For this exercise we take 8 silicon vacancies in crystals that contain silicon and tabulate their density of states near the Fermi level, defect formation energy, outward shift of the neighbours and maximum shift of a host atom, values that were calculated with PBEsol using the unnamed plane-wave code.

| crystal | crystal structure | defect | DOS within 0.4 eV of the Fermi level (states/eV per atom) | defect formation energy (eV) | mean outward shift of neighbours (Å) | max. shift of a host atom (Å) |
|---|---|---|---|---|---|---|
| HfTi7Si8 | Pm | Si vacancy (site 7 of 8), cell of 31 atoms | 0.523 | 2.91 | 0.0 | 0.156 |
| PtSi | Pnma | Si vacancy, −2% biaxial strain in the (001) plane, cell of 31 atoms | 0.228 | -0.91 | 0.0 | 0.157 |
| Nb2Si3C5 | Imm2 | Si vacancy (site 2 of 2), cell of 29 atoms | 0.304 | 2.21 | 0.3 | 0.306 |
| Pt2SiGe | P2_1/m | Si vacancy, cell of 31 atoms | 0.258 | 1.57 | 0.0 | 0.136 |
| Pd6Si2Ge | P3 | Si vacancy (site 1 of 2), cell of 26 atoms | 0.345 | 3.10 | 0.1 | 0.284 |
| La2CuIr4Si3 | P-4m2 | Si vacancy (5-fold site), cell of 29 atoms | 0.485 | 3.96 | 0.1 | 0.524 |
| TiTaSi4 | Amm2 | Si vacancy (site 2 of 4), cell of 29 atoms | 0.324 | -0.22 | -0.1 | 0.273 |
| PdPt5Si5Ge | P4mm | Si vacancy (site 3 of 5), cell of 47 atoms | 0.163 | 0.87 | 0.1 | 0.122 |

Of all the crystals in the table, the Si vacancy in La2CuIr4Si3 has the highest defect formation energy, 3.96 eV, and the Si vacancy in PtSi the lowest, -0.91 eV. Broadly speaking, the crystals with a higher density of states near the Fermi level are also those with a higher defect formation energy, though the link is a tendency rather than a rule. The Si vacancy in TiTaSi4 and the Si vacancy in Pt2SiGe go against this tendency. The Si vacancy in TiTaSi4 has the higher density of states near the Fermi level (0.324 states/eV per atom against 0.258 states/eV per atom), yet its defect formation energy is lower: -0.22 eV against 1.57 eV. In what follows the defects are neutral, and the energies assume that atoms are exchanged with the pure elements.